I calculated the elastic constant C13, effective hole mass, density and band gap of 8 crystals that contain selenium with r2SCAN+D3(BJ) in VASP 6.6.1 and list the results in the table below.

| crystal | structure | C13 (GPa) | hole mass (mₑ) | density (g/cm³) | band gap (eV) |
|---|---|---|---|---|---|
| Al2TeSe | P3m1 | 8.68 | 0.437 | 3.9 | 1.33 |
| In4TeSeS2 | P3m1 | 11.51 | 0.351 | 5.2 | 0.61 |
| Zr2Se3S | P-3m1 | 8.41 | 0.590 | 5.0 | 0.67 |
| HSe | P4_12_12 | 8.43 | 1.673 | 3.6 | 2.71 |
| SeI2 | rutile | 2.89 | 1.326 | 4.4 | 1.05 |
| Zr2SeS3 | P-3m1 | 8.38 | 0.726 | 4.2 | 0.88 |
| Ga4TeSeS2 | P3m1 | 9.79 | 0.270 | 4.7 | 0.84 |
| In2TeSe | P6_3mc | 10.15 | 0.184 | 5.5 | 0.58 |

A higher elastic constant C13 mostly goes along with a smaller effective hole mass in this set. Compare HSe and Zr2SeS3. The elastic constant C13 of HSe is higher (8.43 GPa against 8.38 GPa), but its effective hole mass is larger (1.673 mₑ against 0.726 mₑ), contrary to the tendency. I find the highest elastic constant C13 for In4TeSeS2 and the lowest for SeI2, at 11.51 GPa and 2.89 GPa respectively.